## Formation energy and lattice parameter a of crystals of space group P6_3/mmc that contain carbon

The formation energy and lattice parameter a shown for these 10 crystals of space group P6_3/mmc that contain carbon are calculated values, obtained with PBE in CP2K.

```
crystal  formation energy (eV/atom)  a (Å)
InBC                           0.44  2.859
AlW3C2                         0.08  3.048
Cr2GeC                        -0.07  2.939
Cr2GaC                        -0.12  2.874
Mo2AlC                        -0.20  3.024
Ta3CrC2                       -0.36  3.095
Ta3C2                         -0.44  3.139
HfTa3C2                       -0.55  3.135
Ta3RuC2                       -0.56  3.112
Zr2AlC                        -0.72  3.317
```

At the top stands Zr2AlC, whose lattice parameter a of 3.317 Å is the largest in the table. At the other end lies InBC, at 2.859 Å. Crystals with a larger lattice parameter a tend to have a lower formation energy. The rule does not hold for every pair. AlW3C2 has a larger lattice parameter a than Cr2GaC (3.048 Å against 2.874 Å), yet a higher formation energy (0.08 eV/atom against -0.12 eV/atom). The 3 crystals that contain chromium have a mean lattice parameter a of 2.969 Å, against 3.091 Å for the rest. Compare InBC and Cr2GaC: nearly equal in lattice parameter a (2.859 Å and 2.874 Å), they differ clearly in formation energy (0.44 eV/atom and -0.12 eV/atom).